Here are 10 crystals of space group Cmmm that contain copper, each with its density of states near the Fermi level and formation energy. The numbers come from calculations with PBE, run in Quantum ESPRESSO 7.5.

```
crystal   DOS within 0.2 eV of the Fermi level (states/eV per atom)  formation energy (eV/atom)
CuBiH4                                                         0.19                      0.4970
CoCu2Ag                                                        0.84                      0.2704
CoCu                                                           1.00                      0.1937
CuIr                                                           1.04                      0.1863
CoNiCu2                                                        1.23                      0.1363
Al3Cu                                                          0.35                     −0.0554
CuPt                                                           0.44                     −0.0980
CaZn2Cu3                                                       0.45                     −0.1986
La2CdCu2                                                       0.91                     −0.2749
MgCuF4                                                         0.55                     −2.4742
```

CuBiH4 has the highest formation energy in the table. The lowest belongs to MgCuF4. Knowing the density of states near the Fermi level of a crystal here says little about its formation energy.